# Results for crystals of three elements, net spin moment per atom and volume per atom

Below, the net spin moment per atom and volume per atom of 17 crystals of three elements are shown. These values were obtained from PBE calculations in VASP. Unlike the other columns, the mean atomic mass is taken from the formula. No calculation is needed for it.

| crystal | net moment per atom (μB) | mean atomic mass (u) | volume per atom (Å³) |
|---|---|---|---|
| Ti2CrN3 (Immm) | 0.327 | 32 | 9.33 |
| LiMn2S4 (spinel) | 0.715 | 35 | 17.03 |
| VFe6Si4 (R-3m) | 0.000 | 45 | 11.69 |
| Mn2Zn2N (Cmmm) | 0.000 | 51 | 13.21 |
| Co8SiGe3 (P-6m2) | 0.014 | 60 | 11.35 |
| Zr4Mn5Cr3 (P6_3/mmc) | 0.279 | 66 | 14.74 |
| ZrNbFe4 (P-3m1) | 0.938 | 68 | 13.81 |
| LuNi4B (P6/mmm) | 0.000 | 70 | 12.04 |
| Mg2Cd3Co2 (P6_3/mmc) | 0.262 | 72 | 18.21 |
| MnCoSb (F-43m) | 1.185 | 79 | 16.33 |
| Ca6Mn2Sn7 (C2/m) | 0.509 | 79 | 27.88 |
| Lu2Al3Fe (R-3m) | 0.318 | 81 | 18.36 |
| LaMn2Rh (Ama2) | 0.000 | 88 | 18.48 |
| Ta3Mn2C (P4_132) | 0.000 | 111 | 14.29 |
| TlNiPd (Pnma) | 0.000 | 123 | 16.35 |
| Lu12V3In2 (I4/mmm) | 0.119 | 146 | 25.90 |
| DyPtBi (half-Heusler) | 1.606 | 189 | 25.96 |

Of all entries, the volume per atom of Ca6Mn2Sn7 is largest (27.88 Å³). That of Ti2CrN3 is smallest (9.33 Å³). The mean atomic mass and the volume per atom tend to rise together. A higher mean atomic mass is mostly found with a larger volume per atom. Against this tendency, the volume per atom of LuNi4B (12.04 Å³) is smaller than that of LiMn2S4 (17.03 Å³), although LuNi4B has a higher mean atomic mass (70 u against 35 u). Ta3Mn2C and Mg2Cd3Co2 form a further exception. Mean atomic mass: 111 u for Ta3Mn2C, 72 u for Mg2Cd3Co2. So the higher mean atomic mass belongs to Ta3Mn2C. Volume per atom: 14.29 Å³ for Ta3Mn2C, 18.21 Å³ for Mg2Cd3Co2. Against the tendency, the volume per atom of Ta3Mn2C is smaller.